Table of shear modulus, elastic constant C13, bulk modulus and density for crystals that contain tin

Listed below are 13 crystals that contain tin. For each, the shear modulus, elastic constant C13, bulk modulus and density were obtained by calculation with MACE-MPA-0 in MACE.

```json
[
  {"crystal": "CaCu2SnSe4", "structure": "I-42m", "shear modulus (GPa)": 9.3, "C13 (GPa)": 41.1, "bulk modulus (GPa)": 46.74, "density (g/cm³)": 4.72},
  {"crystal": "CaLi4ZnSn2", "structure": "R-3m", "shear modulus (GPa)": 10.2, "C13 (GPa)": 9.9, "bulk modulus (GPa)": 27.16, "density (g/cm³)": 3.86},
  {"crystal": "Ge2SnPb", "structure": "R3m", "shear modulus (GPa)": 14.4, "C13 (GPa)": 23.2, "bulk modulus (GPa)": 36.58, "density (g/cm³)": 6.45},
  {"crystal": "MgSnSe2", "structure": "P4/mmm", "shear modulus (GPa)": 21.9, "C13 (GPa)": 30.2, "bulk modulus (GPa)": 50.77, "density (g/cm³)": 5.06},
  {"crystal": "Ni3CuSn2", "structure": "P-6m2", "shear modulus (GPa)": 25.9, "C13 (GPa)": 57.5, "bulk modulus (GPa)": 130.40, "density (g/cm³)": 9.18},
  {"crystal": "CoPtSn4", "structure": "P4/mmm", "shear modulus (GPa)": 30.3, "C13 (GPa)": 60.8, "bulk modulus (GPa)": 87.32, "density (g/cm³)": 9.34},
  {"crystal": "ZrHfSn2O8", "structure": "P-4m2", "shear modulus (GPa)": 31.8, "C13 (GPa)": 120.8, "bulk modulus (GPa)": 153.08, "density (g/cm³)": 6.09},
  {"crystal": "ZnSnO3", "structure": "R-3", "shear modulus (GPa)": 38.2, "C13 (GPa)": 89.2, "bulk modulus (GPa)": 151.00, "density (g/cm³)": 6.48},
  {"crystal": "CoNiSn2", "structure": "P-3m1", "shear modulus (GPa)": 40.4, "C13 (GPa)": 90.5, "bulk modulus (GPa)": 112.93, "density (g/cm³)": 8.48},
  {"crystal": "Mg4SnO5", "structure": "R-3m", "shear modulus (GPa)": 55.5, "C13 (GPa)": 66.8, "bulk modulus (GPa)": 137.07, "density (g/cm³)": 4.50},
  {"crystal": "Zr2NiPtSn2", "structure": "R3m", "shear modulus (GPa)": 59.0, "C13 (GPa)": 90.4, "bulk modulus (GPa)": 134.26, "density (g/cm³)": 9.05},
  {"crystal": "Ba3Ru2SnO9", "structure": "P-3m1", "shear modulus (GPa)": 64.3, "C13 (GPa)": 88.5, "bulk modulus (GPa)": 137.32, "density (g/cm³)": 6.97},
  {"crystal": "Sr3Ti2SnO9", "structure": "P-3m1", "shear modulus (GPa)": 95.8, "C13 (GPa)": 98.4, "bulk modulus (GPa)": 161.17, "density (g/cm³)": 5.40}
]
```

The bulk modulus and the elastic constant C13 tend to rise together across the table. A counterexample is provided by Mg4SnO5 and CoNiSn2. The bulk modulus is 137.07 GPa for Mg4SnO5 and 112.93 GPa for CoNiSn2, so that of Mg4SnO5 is higher. The elastic constant C13 is 66.8 GPa for Mg4SnO5 and 90.5 GPa for CoNiSn2, so that of Mg4SnO5 is lower. The highest elastic constant C13 in the table belongs to ZrHfSn2O8, with 120.8 GPa, and the lowest to CaLi4ZnSn2, with 9.9 GPa.